Films that contain germanium: minimum direct gap, ionisation energy and electron affinity

Calculations with PBE in GPAW with local orbitals gave the minimum direct gap, ionisation energy and electron affinity of 7 films that contain germanium. The table below shows the results. The calculations used structures relaxed beforehand with PBEsol.

\begin{tabular}{lrrrrr}
\hline
crystal & crystal structure & film & minimum direct gap (eV) & ionisation energy (eV) & electron affinity (eV) \\
\hline
CdGeAsP(11-20) & R3m & 8.2 Å & 0.634 & 4.990 & 4.520 \\
SiGeO4(100) & Pmn2\_1 & 5.6 Å & 2.915 & 7.695 & 4.819 \\
Si2GeN4(010) & P2\_1/m & 4.4 Å & 0.767 & 5.747 & 5.056 \\
Ge3N4(0001) & P6\_3/m & 6.2 Å & 1.233 & 6.055 & 4.822 \\
Cu2GeSe3(100) & Imm2 & 4.0 Å & 0.574 & 4.376 & 3.802 \\
GeO2(100) & P4\_12\_12 & 5.0 Å & 3.747 & 8.202 & 4.506 \\
Si2Ge3Sn(11-20) & P3m1 & 6.1 Å, H-capped & 1.563 & 4.599 & 3.038 \\
\hline
\end{tabular}

The minimum direct gap ranges from 0.574 eV for Cu2GeSe3(100) to 3.747 eV for GeO2(100). Crystals with a higher ionisation energy mostly have a larger minimum direct gap as well. Compare Si2GeN4(010) and Si2Ge3Sn(11-20). The ionisation energy is 5.747 eV for Si2GeN4(010) and 4.599 eV for Si2Ge3Sn(11-20). The minimum direct gap is 0.767 eV for Si2GeN4(010) and 1.563 eV for Si2Ge3Sn(11-20). So Si2GeN4(010) has the higher ionisation energy but the smaller minimum direct gap.